### Calculated values of ionisation energy, surface energy, electron affinity and minimum direct gap for films with (11-20) faces

We calculate the ionisation energy, surface energy, electron affinity and minimum direct gap of 10 films with (11-20) faces with r2SCAN in GPAW, and the table below gives the results.

| crystal | crystal structure | film | ionisation energy (eV) | surface energy (J/m²) | electron affinity (eV) | minimum direct gap (eV) |
|---|---|---|---|---|---|---|
| Ga2BAs3(11-20) | P3m1 | 5.8 Å | 5.24 | 0.65 | 5.0 | 0.4 |
| AlInAs2(11-20) | R3m | 6.3 Å | 5.42 | 0.72 | 4.7 | 0.8 |
| ZnCdO2(11-20) | R3m | 6.9 Å | 5.80 | 0.82 | 4.6 | 1.1 |
| Al3AsPN(11-20) | P3m1 | 5.5 Å | 5.44 | 0.65 | 4.5 | 1.0 |
| ZnHgS2(11-20) | R3m | 4.0 Å | 6.12 | 0.26 | 3.9 | 2.2 |
| CdTe(11-20) | wurtzite | 9.2 Å | 5.68 | 0.24 | 3.6 | 2.1 |
| MgCd2Te2Se(11-20) | P3m1 | 4.5 Å | 5.93 | 0.27 | 3.2 | 2.7 |
| Al4PN3(11-20) | P3m1 | 8.2 Å | 4.60 | 0.99 | 3.2 | 1.4 |
| MgTe(11-20) | wurtzite | 13.8 Å | 6.17 | 0.35 | 2.9 | 3.3 |
| Al2O3(11-20) | R3m | 10.6 Å | 6.97 | 1.65 | 2.8 | 4.3 |

Crystals with a larger electron affinity mostly have a smaller minimum direct gap. ZnHgS2(11-20) and Al4PN3(11-20) go against this tendency. The electron affinity of ZnHgS2(11-20) is larger (3.9 eV against 3.2 eV), yet its minimum direct gap is larger (2.2 eV against 1.4 eV). The minimum direct gap ranges from 0.4 eV for Ga2BAs3(11-20) to 4.3 eV for Al2O3(11-20).